### Computed gap between filled and empty levels and maximum atomic spin moment: point defects in crystals that contain tin

The table lists gap between filled and empty levels and maximum atomic spin moment for 9 point defects in crystals that contain tin, calculated with HSE06 in VASP. Structures had been relaxed with r2SCAN+D3(BJ) before these calculations.

```
crystal   crystal structure                                             defect  gap between filled and empty levels (eV)  max. spin moment of an atom (μB)
TiSnSeS3               P3m1  Ti-on-Sn antisite (next to 6 S), cell of 36 atoms                                       0.1                             0.001
GeSnSe3S               P3m1                          P-doped, cell of 24 atoms                                       0.2                             0.295
ZrSnS4                 P3m1                         In-doped, cell of 24 atoms                                       0.0                             0.102
Sn4SeS7                  Cm                                           7.14% As                                       0.0                             0.276
Sn2Se3S                P2/m                          P-doped, cell of 24 atoms                                       0.4                             0.302
Sn2SeS3                  Cm                                           5.56% As                                       0.4                             0.276
SnSeS                  P2/m                          P-doped, cell of 24 atoms                                       0.7                             0.296
Sn3Se4S2              P-3m1                          P-doped, cell of 36 atoms                                       0.3                             0.288
HfSn3S8                  Cm          S vacancy (site 8 of 8), cell of 23 atoms                                       0.1                             0.000
```

For P-doped GeSnSe3S and P-doped SnSeS the maximum atomic spin moment is close, 0.295 μB and 0.296 μB, while the gap between filled and empty levels is clearly apart, 0.2 eV and 0.7 eV. A larger gap between filled and empty levels is mostly found in crystals whose maximum atomic spin moment is larger. The trend fails for P-doped GeSnSe3S against Sn2SeS3 with 5.56% As. Maximum atomic spin moment: 0.295 μB and 0.276 μB. Gap between filled and empty levels: 0.2 eV and 0.4 eV. So P-doped GeSnSe3S has the larger maximum atomic spin moment, yet its gap between filled and empty levels is smaller. In-doped ZrSnS4 is also an exception. Its maximum atomic spin moment is larger than that of the S vacancy in HfSn3S8 (0.102 μB against 0.000 μB), yet its gap between filled and empty levels is smaller (0.0 eV against 0.1 eV).